We calculated the longitudinal speed of sound, elastic constant C33, Young's modulus and Poisson's ratio of 13 crystals of three elements with r2SCAN in VASP. The results are collected in the table.

<table>
<tr><th>crystal</th><th>longitudinal speed of sound (km/s)</th><th>C33 (GPa)</th><th>Young's modulus (GPa)</th><th>Poisson's ratio</th></tr>
<tr><td>RbIO3 (R3m)</td><td>3.3</td><td>39.7</td><td>42.92</td><td>0.240</td></tr>
<tr><td>Cd2SeS (I-42d)</td><td>3.9</td><td>68.2</td><td>44.10</td><td>0.370</td></tr>
<tr><td>HgCdSe2 (P4/mmm)</td><td>3.5</td><td>103.0</td><td>67.15</td><td>0.337</td></tr>
<tr><td>GaInSb2 (P3m1)</td><td>3.8</td><td>103.7</td><td>65.74</td><td>0.261</td></tr>
<tr><td>Cd2SeS (R-3m)</td><td>4.4</td><td>120.9</td><td>92.59</td><td>0.296</td></tr>
<tr><td>Y4As2S3 (P-6m2)</td><td>5.1</td><td>138.9</td><td>86.33</td><td>0.293</td></tr>
<tr><td>GaAlP2 (R3m)</td><td>7.1</td><td>185.0</td><td>137.46</td><td>0.245</td></tr>
<tr><td>YScO3 (R-3)</td><td>7.6</td><td>221.8</td><td>191.28</td><td>0.307</td></tr>
<tr><td>Hf2SN2 (P-3m1)</td><td>5.6</td><td>290.5</td><td>231.98</td><td>0.288</td></tr>
<tr><td>Hf3AlC2 (P6_3/mmc)</td><td>5.7</td><td>306.0</td><td>314.23</td><td>0.188</td></tr>
<tr><td>InCuO2 (R-3m)</td><td>5.4</td><td>355.0</td><td>103.78</td><td>0.370</td></tr>
<tr><td>GaCuO2 (R-3m)</td><td>6.4</td><td>509.4</td><td>172.41</td><td>0.334</td></tr>
<tr><td>AlBN2 (P3m1)</td><td>11.7</td><td>664.9</td><td>370.68</td><td>0.263</td></tr>
</table>

In general, the Young's modulus is higher where the elastic constant C33 is higher. InCuO2 does not follow this tendency: its elastic constant C33 is higher than that of YScO3 (355.0 GPa compared with 221.8 GPa), yet its Young's modulus is lower (103.78 GPa compared with 191.28 GPa). Among these crystals, the elastic constant C33 is highest for AlBN2, at 664.9 GPa, and lowest for RbIO3, at 39.7 GPa.